# Properties of crystals that contain nitrogen: densities of states near the Fermi level

Using VASP, the densities of states near the Fermi level of 11 crystals that contain nitrogen were calculated with r2SCAN+rVV10. The results are tabulated below. Structural relaxation had been carried out separately, with r2SCAN, prior to these calculations. Unlike the other columns, the mean atomic mass follows from the formula alone.

```
crystal	structure	mean atomic mass (u)	DOS within 0.2 eV of the Fermi level (states/eV per atom)
TiTa5N3	Cm	110.5	0.29
Ta2NbCN2	Amm2	82.5	0.21
Ti4Ta2CN	P-3m1	72.4	0.94
Zr2TaN3	I4/mmm	67.6	0.35
CrRuWN3	P3m1	63.2	0.55
Ag2HN	R3m	57.7	0.16
Zr3Ti2N5	C2/m	43.9	0.38
ZrTi2N3	P-3m1	38.2	0.36
ZnSi2GeN4	I-4	31.3	0.08
TiN	P6_3/mmc	30.9	0.47
InB4N5	R3m	22.8	0.16
```

No clear relation between the mean atomic mass and the density of states near the Fermi level is seen in this table.